**Table of minimum direct gaps, crystals that contain phosphorus**

This table holds calculated minimum direct gaps for 11 crystals that contain phosphorus. The method was PBE+D3(BJ), and the program was GPAW. The column of mean atomic mass needs no calculation. The formula fixes it.

```
crystal	minimum direct gap (eV)	mean atomic mass (u)
CuSbP2Se6 (P-31c)	0.531	72
In2B4P3N3 (Amm2)	0.565	34
InAuP2O6 (C2)	0.589	47
LuAgPF (R3m)	0.692	83
AlB5P2N4 (Amm2)	0.791	17
AlB7P2N6 (Cm)	0.904	16
YPbPI2 (P-6m2)	0.943	116
In2PBr (R3m)	1.217	85
InAgP2O6 (C2)	1.757	38
SbPN2Cl4 (Cm)	2.500	40
AlPS4 (I222)	2.539	31
```

Plotted against the mean atomic mass, the minimum direct gap shows no clear pattern. Of all entries, AlPS4 shows the largest minimum direct gap, 2.539 eV. At the other end is CuSbP2Se6, with 0.531 eV.